Calculated Poisson's ratio and transverse speed of sound of crystals that contain arsenic

This table covers 13 crystals that contain arsenic. For each, it gives the Poisson's ratio and transverse speed of sound. We calculated them with SevenNet-0 in SevenNet 0.13.0.

| crystal | structure | Poisson's ratio | transverse speed of sound (km/s) |
|---|---|---|---|
| Hf5As5O2 | C2/m | 0.4015 | 1.58 |
| CeNiAs | P6_3/mmc | 0.3810 | 1.85 |
| MgSnAs2 | R3m | 0.3544 | 1.74 |
| Zn4Sn4Sb2AsP5 | P1 | 0.3538 | 1.90 |
| Al2In2BiAs3 | R3m | 0.3486 | 1.73 |
| Ce2AsO2 | I4/mmm | 0.3325 | 2.13 |
| Al7Sb2As2P3 | R3m | 0.3297 | 2.75 |
| Al4AsP3 | P-43m | 0.3268 | 3.56 |
| AlIn2AsP2 | P3m1 | 0.3215 | 2.27 |
| In3As2P | C222_1 | 0.3142 | 1.96 |
| Ca2Eu2As2O | I4/mmm | 0.3095 | 2.05 |
| Al2AsP | P3m1 | 0.3059 | 3.45 |
| In2AsP | Pmn2_1 | 0.3023 | 2.12 |

Al4AsP3 has the highest transverse speed of sound in the table, 3.56 km/s. Hf5As5O2 has the lowest, 1.58 km/s. In most cases, a higher Poisson's ratio comes with a lower transverse speed of sound. Al4AsP3 and In2AsP break the pattern. The Poisson's ratio is 0.3268 for Al4AsP3 and 0.3023 for In2AsP. The transverse speed of sound is 3.56 km/s for Al4AsP3 and 2.12 km/s for In2AsP, so that of Al4AsP3 is higher. Compare Al2AsP and In2AsP. Their Poisson's ratio is almost equal, at 0.3059 and 0.3023. Their transverse speed of sound differs, at 3.45 km/s and 2.12 km/s.